## Point defects in crystals that contain oxygen: computed maximum atomic spin moment and maximum shift of a host atom

For 12 point defects in crystals that contain oxygen, the maximum atomic spin moment and maximum shift of a host atom were calculated with r2SCAN using the unnamed code, and the results are collected in the following table.

| crystal | crystal structure | defect | max. spin moment of an atom (μB) | max. shift of a host atom (Å) |
|---|---|---|---|---|
| Li4Nb3Mn3Te2O16 | Cm | Li vacancy (site 1 of 4), cell of 27 atoms | 4.06 | 0.192 |
| Sr2Fe2Se2OF2 | I4/mmm | Fe interstitial, cell of 37 atoms | 3.38 | 1.126 |
| Li6PBrO5 | F-43m | O interstitial, cell of 53 atoms | 1.41 | 0.152 |
| PbO2 | Pbcn | Pb vacancy, cell of 23 atoms | 0.87 | 0.273 |
| GaBO3 | R-3c | B vacancy, cell of 39 atoms | 0.80 | 0.041 |
| Nb2O5 | – | O vacancy (site 4 of 5), sheet, cell of 27 atoms | 0.79 | 0.294 |
| ZrHf3O8 | Pmm2 | Hf vacancy (site 1 of 2), cell of 23 atoms | 0.75 | 0.249 |
| ScInSi2O7 | C2 | Sc interstitial, cell of 34 atoms | 0.27 | 0.864 |
| K2WO4 | C2/m | K vacancy (site 2 of 2), cell of 27 atoms | 0.14 | 0.265 |
| Na4SeSO8 | F222 | Na vacancy (site 2 of 2), cell of 27 atoms | 0.14 | 0.202 |
| LiNbO3 | R3c | Li vacancy, cell of 39 atoms | 0.12 | 0.146 |
| Li2NiO2 | Immm | Li vacancy, cell of 44 atoms | 0.10 | 0.158 |

Here, maximum atomic spin moment and maximum shift of a host atom vary without any clear connection between them. The maximum atomic spin moment spans from 0.10 μB for the Li vacancy in Li2NiO2 up to 4.06 μB for the Li vacancy in Li4Nb3Mn3Te2O16.